### Computed densities of states near the Fermi level of crystals of four elements

This file holds densities of states near the Fermi level for 13 crystals of four elements. The values come from LAK calculations run in VASP 6.6.1. The structures used here come from an earlier relaxation with r2SCAN. Note on mean atomic mass: it is derived from the formula alone.

| crystal | structure | DOS within 0.2 eV of the Fermi level (states/eV per atom) | mean atomic mass (u) |
|---|---|---|---|
| Zr6FeTeS | P-6 | 0.718 | 84.8 |
| ZrTi2Nb2N5 | R3m | 0.428 | 44.3 |
| Hf3VC2N2 | R3m | 0.325 | 79.8 |
| InCu3PdBi | P-6m2 | 0.321 | 103.5 |
| MgZrInC | P-6m2 | 0.281 | 60.6 |
| Zr2WMoN4 | Cm | 0.277 | 64.8 |
| AuBiTeSe | R3m | 0.250 | 153.1 |
| Ba2TiNbO6 | P4/mmm | 0.238 | 51.1 |
| ZrHfCN | Cm | 0.220 | 73.9 |
| Ba2AuSbS4 | Pmmm | 0.191 | 90.2 |
| SrAl2GaAs | P3m1 | 0.165 | 57.2 |
| Cd2Sn2TeS3 | Pmmm | 0.141 | 85.8 |
| Na2TiWO6 | P4/mmm | 0.064 | 37.4 |

In this table, the mean atomic mass says little about the density of states near the Fermi level. The 5 crystals that contain zirconium have a mean density of states near the Fermi level of 0.385 states/eV per atom. The others have a mean of 0.212 states/eV per atom.